Distance to the site's neighbours and substitution energy computed for cadmium-doped crystals

This table contains calculated values of distance to the site's neighbours and substitution energy for 8 cadmium-doped crystals. The calculations used PET-MAD-S 1.6 and were carried out in UPET.

| crystal | crystal structure | defect | mean distance to neighbours (Å) | substitution energy (eV) |
|---|---|---|---|---|
| Zn4HgTe5 | I-4 | Cd-doped, cell of 40 atoms | 2.817 | -0.724 |
| Al4GaP5 | R3m | Cd-doped, cell of 30 atoms | 2.512 | 1.770 |
| WN | WC type | Cd-doped, cell of 36 atoms | 2.364 | 0.782 |
| GaAg2 | P-62m | Cd-doped, cell of 27 atoms | 2.887 | -0.082 |
| Al | I4/mmm | Cd-doped, cell of 36 atoms | 2.885 | 0.561 |
| MgRuSn4 | I4/mcm | Cd-doped, cell of 24 atoms | 3.000 | 0.893 |
| AuPd | P4/nmm | Cd-doped, cell of 32 atoms | 2.841 | -1.182 |
| Cu3Ag3Sn2 | Pmm2 | Cd-doped, −0.75% biaxial strain in the (100) plane, cell of 32 atoms | 2.874 | 0.245 |

In this set of crystals, distance to the site's neighbours shows no clear dependence on substitution energy. Of all entries, Cd-doped Al4GaP5 has the highest substitution energy, 1.770 eV, and Cd-doped AuPd the lowest, -1.182 eV.

The energies listed are those of neutral defects, where atoms are exchanged with the pure elements.